Calculated mean nearest-neighbour distance and minimum direct gap for films with (11-20) faces

This entry covers 16 films with (11-20) faces. Their mean nearest-neighbour distance and minimum direct gap come from r2SCAN calculations run in VASP 6.6.1.

```
crystal            crystal structure    film  mean nearest-neighbour distance (Å)  minimum direct gap (eV)
NiTeSe(11-20)                   P3m1   3.7 Å                               2.3633                    0.640
InN(11-20)                  wurtzite   7.1 Å                               2.1027                    0.803
K4HgP2(11-20)                   R-3m  14.0 Å                               2.8637                    0.810
PdTeSe(11-20)                   P3m1   3.9 Å                               2.5113                    1.011
AlGaPN(11-20)                   P3m1   8.7 Å                               1.9953                    1.051
K2PtC2(11-20)                  P-3m1   5.1 Å                               2.0070                    1.100
NaTaN2(11-20)                   R-3m   7.8 Å                               2.1170                    1.144
Cs2PtC2(11-20)                 P-3m1  11.5 Å                               2.1538                    1.217
Al3BiSbAs(11-20)                P3m1   8.6 Å                               2.5666                    1.315
InAs(11-20)                 wurtzite   8.6 Å                               2.6164                    1.396
Ga2InSbAs2(11-20)               P3m1   4.3 Å                               2.4792                    1.837
ZnHgTeS(11-20)                  P3m1   4.3 Å                               2.3826                    2.373
MgTe(11-20)                 wurtzite   6.8 Å                               2.7393                    3.327
MgO(11-20)                  wurtzite   5.0 Å                               1.9167                    3.375
Li2S(11-20)                 P6_3/mmc   7.8 Å                               2.2959                    3.920
Al2O3(11-20)                     R3m   9.1 Å                               1.7940                    4.250
```

No clear link between the mean nearest-neighbour distance and the minimum direct gap shows up in these results. Take NiTeSe(11-20) and ZnHgTeS(11-20): their mean nearest-neighbour distance hardly differs (2.3633 Å versus 2.3826 Å), yet their minimum direct gap is 0.640 eV and 2.373 eV.